Using VASP with SCAN, the maximum atomic spin moments were calculated for 12 crystals that contain oxygen. The table shows the results. The crystal structures were relaxed beforehand with r2SCAN, a different method from the one used for these values. One column is not a calculated result: the mean atomic mass, which is fixed by the formula.

| crystal | structure | max. spin moment of an atom (μB) | mean atomic mass (u) |
|---|---|---|---|
| TaFeO4 | Cmcm | 4.2 | 50.1 |
| VFeO4 | Cmcm | 4.1 | 28.5 |
| YFeO3 | P6_3/mmc | 4.1 | 38.5 |
| Ba2NbFeO6 | Fm-3m | 4.1 | 51.9 |
| MnFeH2O4 | Pmc2_1 | 4.0 | 22.1 |
| BiFeO3 | R3c | 4.0 | 62.6 |
| MnCuO2 | P-1 | 3.7 | 37.6 |
| LaCrTeO6 | P-31c | 2.8 | 46.1 |
| HfTa2VO8 | C222 | 2.4 | 59.9 |
| Hf2NbVO8 | Cmm2 | 1.8 | 52.4 |
| TiV2WO8 | P2 | 1.8 | 38.5 |
| HfTi2VO8 | C222 | 0.9 | 37.8 |

The maximum atomic spin moment ranges from 0.9 μB for HfTi2VO8 to 4.2 μB for TaFeO4. For these crystals, the mean atomic mass does not follow the maximum atomic spin moment in any clear way. Grouping the crystals helps here: the 3 that contain hafnium have a mean maximum atomic spin moment of 1.7 μB, the rest a mean of 3.6 μB.

Whether each of these crystals can be made is not shown by calculations of this kind, and a few of them exist only on paper.